VASP calculations with r2SCAN gave the band gap, electron affinity, mean nearest-neighbour distance and surface energy of the 7 films that contain magnesium in the table.

| crystal | crystal structure | film | band gap (eV) | electron affinity (eV) | mean nearest-neighbour distance (Å) | surface energy (J/m²) |
|---|---|---|---|---|---|---|
| MgBeSe2(11-20) | P3m1 | 9.7 Å | 3.61 | 2.5 | 2.287 | 0.3 |
| MgZnSeS(11-20) | R3m | 8.1 Å | 3.09 | 3.3 | 2.358 | 0.4 |
| MgSe(001) | rock salt | 10.9 Å | 2.67 | 3.0 | 2.671 | 0.4 |
| Mg3P2(111) | Pn-3m | 13.8 Å | 1.68 | 2.6 | 2.543 | 0.5 |
| MgTe(10-10) | NiAs type | 18.1 Å | 1.61 | 4.3 | 2.936 | 0.5 |
| MgTe2(110) | Pa-3 | 5.0 Å | 1.29 | 3.9 | 2.786 | 0.4 |
| Mg2Si(110) | antifluorite | 4.5 Å | 0.85 | 3.0 | 2.667 | 0.8 |

In this table, a larger mean nearest-neighbour distance usually comes with a larger electron affinity. Not every pair fits. Although the mean nearest-neighbour distance of MgSe(001) is larger than that of MgZnSeS(11-20) (2.671 Å, 2.358 Å), its electron affinity, 3.0 eV, is smaller than the 3.3 eV of MgZnSeS(11-20). No crystal in the table exceeds MgTe(10-10) in mean nearest-neighbour distance (2.936 Å), and none falls below MgBeSe2(11-20) (2.287 Å).